Calculated formation energy and net spin moment per atom of crystals of space group I4/mmm that contain platinum

The table lists the formation energy and net spin moment per atom of 9 crystals of space group I4/mmm that contain platinum, calculated with PBEsol in VASP. Unlike the other columns, the mean atomic mass is determined by the formula alone.

```
crystal	mean atomic mass (u)	formation energy (eV/atom)	net moment per atom (μB)
FeCoPt6	160.7	-0.117	0.000
Al2NiPt5	136.0	-0.680	0.056
FeCoNi4Pt6	126.7	-0.121	0.779
FeNi4Pt3	109.5	-0.111	0.832
Co4Pt5	134.6	-0.060	0.997
Fe2CoPt5	143.3	-0.164	1.218
MnCo4Ni2Pt	75.4	0.006	1.366
Fe12PdPt3	85.1	-0.005	2.018
MnFe2Pt	90.4	0.014	2.160
```

The net spin moment per atom ranges from 0.000 μB for FeCoPt6 to 2.160 μB for MnFe2Pt. In general, the formation energy is higher where the net spin moment per atom is larger, although the trend is not strict. The tendency does not hold for Fe2CoPt5 and FeCoPt6. Although Fe2CoPt5 has a larger net spin moment per atom (1.218 μB, against 0.000 μB for FeCoPt6), its formation energy of -0.164 eV/atom is lower than the -0.117 eV/atom of FeCoPt6.